Volume per atom and longitudinal speed of sound computed for a set of crystals of space group Cm

Calculations with PET-OMAD-S+D3(BJ) in UPET 0.3.1 gave the volume per atom and longitudinal speed of sound of the 8 crystals of space group Cm listed here.

```
crystal      volume per atom (Å³)  longitudinal speed of sound (km/s)
Sc3Al3In2N8                10.438                                 7.6
YAl2In2N5                  13.384                                 6.3
Al4GaP5                    19.881                                 7.2
ScGa2In3P6                 22.939                                 4.9
Al2GaIn3Sb6                30.547                                 3.9
Na4VInO6                   14.291                                 4.8
AlGa3InN5                  10.241                                 6.8
Ge3C5                      10.119                                 8.5
```

The calculated longitudinal speed of sound was highest for Ge3C5 (8.5 km/s) and lowest for Al2GaIn3Sb6 (3.9 km/s). Crystals with a larger volume per atom mostly had a lower longitudinal speed of sound. Al4GaP5 was an exception when compared with YAl2In2N5. Its volume per atom was larger, 19.881 Å³ against 13.384 Å³, and yet its longitudinal speed of sound was higher, 7.2 km/s against 6.3 km/s.